The 9 crystals of four elements in the table below are compared by their density and mean nearest-neighbour distance, which were computed with UPET 0.3.1 at the PET-OMat-S level. The mean atomic mass is included for comparison, and it is obtained from the chemical formula rather than from the calculations.

| crystal | structure | mean atomic mass (u) | density (g/cm³) | mean nearest-neighbour distance (Å) |
|---|---|---|---|---|
| Li2CdSnSe4 | I-42m | 70 | 4.328 | 2.58 |
| InCuAuSb | P3m1 | 124 | 9.715 | 2.71 |
| Si2SnCO8 | P3m1 | 26 | 2.456 | 1.54 |
| BaSnB2O6 | R-3 | 37 | 4.618 | 1.59 |
| Ca2Ti2MnO8 | C2/m | 28 | 3.699 | 1.99 |
| TiAlBi2O6 | P4/mmm | 59 | 8.309 | 2.07 |
| IrPbAsP | P3m1 | 126 | 8.485 | 2.45 |
| HfTa2NbN4 | P-6m2 | 86 | 13.028 | 2.22 |
| AlIn3Bi2Sb2 | Cm | 129 | 5.864 | 2.82 |

- There is a tendency in the table for a larger mean nearest-neighbour distance to go together with a higher mean atomic mass, even if not every crystal fits it.
- An example that breaks the trend is Li2CdSnSe4, whose mean nearest-neighbour distance of 2.58 Å is larger than the 2.45 Å of IrPbAsP, but whose mean atomic mass of 70 u is lower than the 126 u of IrPbAsP.
- The mean nearest-neighbour distance ranges from 1.54 Å for Si2SnCO8, which has the smallest mean nearest-neighbour distance, up to 2.82 Å for AlIn3Bi2Sb2, which has the largest mean nearest-neighbour distance.